Below are electron affinity and band gap for 10 films with (11-20) faces that contain germanium. All numbers come from PBEsol calculations run in VASP. Relaxation of the structures was done separately, with PBE, before the runs listed here.

\begin{tabular}{lrrrr}
\hline
crystal & crystal structure & film & electron affinity (eV) & band gap (eV) \\
\hline
Si2GeSn(11-20) & R3m & 6.2 Å, H-capped & 3.4 & 1.34 \\
Si2GeSnC2(11-20) & P3m1 & 3.5 Å & 4.1 & 0.58 \\
Si2GeC(11-20) & R3m & 3.4 Å & 4.3 & 0.58 \\
Ge3C(11-20) & – & 7 Å, Ge at the surface & 4.3 & 0.18 \\
SiGe(11-20) & R-3m & 4.0 Å, H-capped & 3.0 & 1.99 \\
Ge5Sn(11-20) & P3m1 & 8.4 Å, H-capped & 3.8 & 0.65 \\
GeSn2Te2Se(11-20) & P3m1 & 6.5 Å & 4.3 & 0.53 \\
Si3Ge(11-20) & R3m & 7.8 Å, H-capped & 3.6 & 1.11 \\
SiGeC(11-20) & P3m1 & 10.0 Å & 4.5 & 0.19 \\
Ge(11-20) & P6\_3/mmc & 6.1 Å, H-capped & 3.1 & 1.82 \\
\hline
\end{tabular}

Sorting by band gap puts the crystals roughly, but not strictly, in order of falling electron affinity. SiGeC(11-20) and Ge3C(11-20) go against this: SiGeC(11-20) has the larger band gap (0.19 eV against 0.18 eV), yet its electron affinity is larger, 4.5 eV against 4.3 eV.